Listed below are 8 films that contain indium. Their surface energy and mean nearest-neighbour distance were calculated in MACE 0.3.16 with MACE-MPA-0.

| crystal | crystal structure | film | surface energy (J/m²) | mean nearest-neighbour distance (Å) |
|---|---|---|---|---|
| In2SbAs(11-20) | R-3m | 4.1 Å | 0.289 | 2.734 |
| Al5InSb6(10-10) | P31m | 13.1 Å | 0.452 | 2.682 |
| InAs(110) | zinc blende | 10.8 Å | 0.482 | 2.654 |
| In4AuPt(11-20) | R-3m | 7.0 Å | 0.626 | 2.785 |
| YIn2N3(010) | Immm | 9.7 Å | 0.789 | 2.346 |
| ScIn2Cu3O6(010) | C2/m | 9.8 Å | 0.856 | 1.919 |
| ScZnInO4(11-20) | R3m | 8.5 Å | 1.004 | 2.020 |
| InN(110) | zinc blende | 8.9 Å | 1.294 | 2.146 |

Where mean nearest-neighbour distance is larger, surface energy is mostly lower. Against the trend, In4AuPt(11-20) has a larger mean nearest-neighbour distance than Al5InSb6(10-10), 2.785 Å against 2.682 Å, while its surface energy of 0.626 J/m² is higher than the 0.452 J/m² of Al5InSb6(10-10). Mean nearest-neighbour distance is largest for In4AuPt(11-20) (2.785 Å) and smallest for ScIn2Cu3O6(010) (1.919 Å).